The following table reports calculated effective electron mass and band gap for 9 crystals of space group Fm-3m, obtained with WC in FLEUR. Structural relaxation had been carried out separately with r2SCAN before the properties were computed. The column for the mean atomic mass contains values derived from the chemical formulae, not from the calculations.

```json
[
  {"crystal": "CsRbCd2Br6", "electron mass (mₑ)": 0.140, "band gap (eV)": 0.65, "mean atomic mass (u)": 92.3},
  {"crystal": "K3P", "electron mass (mₑ)": 0.154, "band gap (eV)": 0.89, "mean atomic mass (u)": 37.1},
  {"crystal": "Mg2ZrSnO6", "electron mass (mₑ)": 0.269, "band gap (eV)": 0.98, "mean atomic mass (u)": 35.5},
  {"crystal": "Sr2GaSbO6", "electron mass (mₑ)": 0.196, "band gap (eV)": 1.07, "mean atomic mass (u)": 46.3},
  {"crystal": "SrMgTi2O6", "electron mass (mₑ)": 0.563, "band gap (eV)": 1.92, "mean atomic mass (u)": 30.4},
  {"crystal": "ZrTiPb2O6", "electron mass (mₑ)": 0.730, "band gap (eV)": 2.34, "mean atomic mass (u)": 64.9},
  {"crystal": "Sr2YSbO6", "electron mass (mₑ)": 0.358, "band gap (eV)": 3.72, "mean atomic mass (u)": 48.2},
  {"crystal": "Sr2HfSiO6", "electron mass (mₑ)": 0.691, "band gap (eV)": 4.27, "mean atomic mass (u)": 47.8},
  {"crystal": "Sr2HfGeO6", "electron mass (mₑ)": 0.364, "band gap (eV)": 4.52, "mean atomic mass (u)": 52.2}
]
```

The effective electron mass ranges from 0.140 mₑ for CsRbCd2Br6 to 0.730 mₑ for ZrTiPb2O6. A larger band gap is, for most of the crystals, accompanied by a larger effective electron mass. This trend is not without exceptions. Sr2HfGeO6 has a larger band gap than ZrTiPb2O6 (4.52 eV against 2.34 eV), yet its effective electron mass is smaller (0.364 mₑ against 0.730 mₑ). Another deviation is found when Sr2YSbO6 is compared with SrMgTi2O6. The larger band gap belongs to Sr2YSbO6 (3.72 eV, compared with 1.92 eV for SrMgTi2O6), but the effective electron mass of Sr2YSbO6, 0.358 mₑ, is smaller than that of SrMgTi2O6, 0.563 mₑ.